**Crystals of space group Amm2 that contain nitrogen: calculated band gaps**

We compute the band gaps of 7 crystals of space group Amm2 that contain nitrogen with PBE, using CP2K, and collect the results in the table below. The geometries stem from an earlier relaxation at the r2SCAN level. We obtain the mean atomic mass from the chemical formula, not from the calculations.

```
crystal     band gap (eV)  mean atomic mass (u)
Sc2Al3GaN6          1.617                 27.05
Sc2Al3InN6          1.582                 30.81
YSc2Al3N6           0.878                 28.65
YSc2In2N5           0.584                 47.85
YScAlN3             0.392                 33.81
Nb3V2CN4            0.000                 44.86
TaNbN2              0.000                 75.47
```

The mean atomic mass and the band gap run in opposite directions: where the mean atomic mass is higher, the band gap is usually smaller. Sc2Al3InN6 and YSc2Al3N6 illustrate a departure: the mean atomic mass is 30.81 u for Sc2Al3InN6 and 28.65 u for YSc2Al3N6, but the band gap of Sc2Al3InN6 (1.582 eV) is larger than that of YSc2Al3N6 (0.878 eV). The 4 crystals that contain aluminium have a mean band gap of 1.117 eV, and the remaining ones a mean band gap of 0.195 eV. The results do not establish that every crystal here can be made, and some are known only from calculations.